## Gap between filled and empty levels and maximum atomic spin moment of point defects in crystals that contain hafnium

Each row of the table is one of 11 point defects in crystals that contain hafnium. The columns give the gap between filled and empty levels and maximum atomic spin moment from PBE calculations. CP2K 2026.2 was used for all of them. The geometries come from an earlier relaxation with r2SCAN.

| crystal | crystal structure | defect | gap between filled and empty levels (eV) | max. spin moment of an atom (μB) |
|---|---|---|---|---|
| Zr2HfTiO8 | C222 | Sb-doped, cell of 36 atoms | 0.203 | 0.4 |
| ZrHf3O8 | P-42m | Hf vacancy (site 1 of 2), cell of 23 atoms | 0.502 | 0.8 |
| HfSn3O8 | Pmmm | V-doped, cell of 24 atoms | 0.398 | 1.1 |
| SrHfFe2O6 | R3 | Sr vacancy, cell of 39 atoms | 0.529 | 4.3 |
| HfTi2Si3C6 | P31m | 16.7% B | 0.000 | 0.4 |
| Hf2NiPtGe2 | P-4m2 | Pt-on-Hf antisite, cell of 24 atoms | 0.000 | 0.0 |
| Mg2Hf3O8 | P6_3mc | Mg vacancy (4-fold site), cell of 25 atoms | 0.620 | 0.7 |
| HfSn3S8 | R-3m | far pair of P dopants, cell of 48 atoms | 0.196 | 0.8 |
| HfS2 | I-42d | Al-doped, cell of 30 atoms | 0.000 | 0.2 |
| HfO2 | P4_2/nmc | N-doped, cell of 24 atoms | 0.469 | 0.7 |
| ZrHfO4 | I4_1/a | Cu-doped, cell of 24 atoms | 0.120 | 0.5 |

- The largest maximum atomic spin moment in the table is that of the Sr vacancy in SrHfFe2O6. The smallest is that of the Pt-on-Hf antisite in Hf2NiPtGe2.
- A larger maximum atomic spin moment usually means a larger gap between filled and empty levels in this table. The link is a tendency, not an exact one.
- V-doped HfSn3O8 and the Mg vacancy in Mg2Hf3O8 do not fit the tendency. V-doped HfSn3O8 has a larger maximum atomic spin moment (1.1 μB, against 0.7 μB for the Mg vacancy in Mg2Hf3O8). Its gap between filled and empty levels is smaller all the same (0.398 eV, against 0.620 eV).
- HfSn3S8 (far pair of P dopants) and N-doped HfO2 give another counterexample. Here HfSn3S8 (far pair of P dopants) has a larger maximum atomic spin moment than N-doped HfO2, at 0.8 μB versus 0.7 μB. But the gap between filled and empty levels of HfSn3S8 (far pair of P dopants) is smaller, at 0.196 eV versus 0.469 eV.